Lattice parameter a and formation energy computed for a set of crystals of space group R-3 that contain tellurium

This table holds the lattice parameter a and formation energy for 7 crystals of space group R-3 that contain tellurium. None of it is measured: the numbers were computed with MACE-MPA-0+D3(BJ), using MACE 0.3.16.

\begin{tabular}{lrr}
\hline
crystal & a (Å) & formation energy (eV/atom) \\
\hline
GePTe3 & 6.958 & 0.09 \\
GeSbTe3 & 7.217 & -0.08 \\
GeBiTe3 & 7.336 & -0.16 \\
InGeTe3 & 7.134 & -0.17 \\
Mg6TeSeO12 & 8.510 & -2.28 \\
Mg3TeO6 & 8.626 & -2.39 \\
Sc6TeO12 & 9.293 & -3.29 \\
\hline
\end{tabular}

The largest lattice parameter a belongs to Sc6TeO12, with 9.293 Å, and the smallest lattice parameter a to GePTe3, with 6.958 Å. The lattice parameter a and the formation energy mostly move in opposite directions here, with a few crystals out of step.

An exception to watch for is GeSbTe3. Its lattice parameter a of 7.217 Å is above the 7.134 Å of InGeTe3, and still its formation energy (-0.08 eV/atom) is higher than that of InGeTe3 (-0.17 eV/atom). If we take only the 4 crystals that contain germanium, the lattice parameter a averages 7.161 Å. Over the remaining crystals it averages 8.810 Å.